## A look at formation energy and volume per atom in crystals of space group P-42m

Here are 12 crystals of space group P-42m, with their formation energy and volume per atom as calculated with SevenNet-0 using SevenNet. Whether all of these crystals can be made is a question such calculations do not answer, and a few exist only on paper.

| crystal | formation energy (eV/atom) | volume per atom (Å³) |
|---|---|---|
| ZrHf3O8 | -3.485 | 11.386 |
| Zr3HfO8 | -3.385 | 11.624 |
| ZrHf2TiO8 | -3.377 | 11.003 |
| MgZn2SnO4 | -1.554 | 14.071 |
| ZrHf3S8 | -1.391 | 20.490 |
| ZrHf3Se8 | -1.153 | 23.611 |
| LiAgO | -0.865 | 15.377 |
| Al2InBN4 | -0.689 | 10.518 |
| InAgO | -0.357 | 20.906 |
| Ga4SbAsP2 | -0.306 | 23.286 |
| Zn2CdSb2 | 0.064 | 27.697 |
| ZnCd2Sb2P4 | 0.163 | 25.783 |

As a rule, volume per atom and formation energy rise together in this table. The tendency has exceptions, among them MgZn2SnO4 and Al2InBN4. Although the volume per atom of MgZn2SnO4 is larger, at 14.071 Å³ against 10.518 Å³, its formation energy is lower: -1.554 eV/atom against -0.689 eV/atom.